Computed maximum atomic spin moments for crystals of space group C2

The table lists the maximum atomic spin moments of 11 crystals of space group C2, calculated with r2SCAN in VASP. Before the calculations, each crystal structure was relaxed with PBE+U. The mean atomic mass requires no calculation, as the formula determines it.

\begin{tabular}{lrr}
\hline
crystal & mean atomic mass (u) & max. spin moment of an atom (μB) \\
\hline
Fe3NiBi8O16 & 76.9 & 3.7 \\
ScMn3Bi4O12 & 61.9 & 3.8 \\
SrNi2Bi2O7 & 61.2 & 1.9 \\
CsFeGe3O8 & 41.1 & 4.0 \\
Zr2CrAg2F14 & 37.7 & 2.9 \\
Mn9Zn2CuO16 & 33.7 & 4.4 \\
VCr2CoO6 & 31.0 & 2.9 \\
Li5Fe5Co2O12 & 26.0 & 4.1 \\
Li2TiCo2O5 & 26.0 & 2.6 \\
Li3V4FeO12 & 23.6 & 4.1 \\
Li5VSi2O8 & 16.9 & 1.8 \\
\hline
\end{tabular}

- Mn9Zn2CuO16 has the largest maximum atomic spin moment in the table at 4.4 μB, while Li5VSi2O8 has the smallest at 1.8 μB.
- The mean atomic mass and the maximum atomic spin moment show no clear relation in this table.
- The mean atomic mass of ScMn3Bi4O12, 61.9 u, is close to that of SrNi2Bi2O7, 61.2 u. Their maximum atomic spin moments, 3.8 μB and 1.9 μB, are not.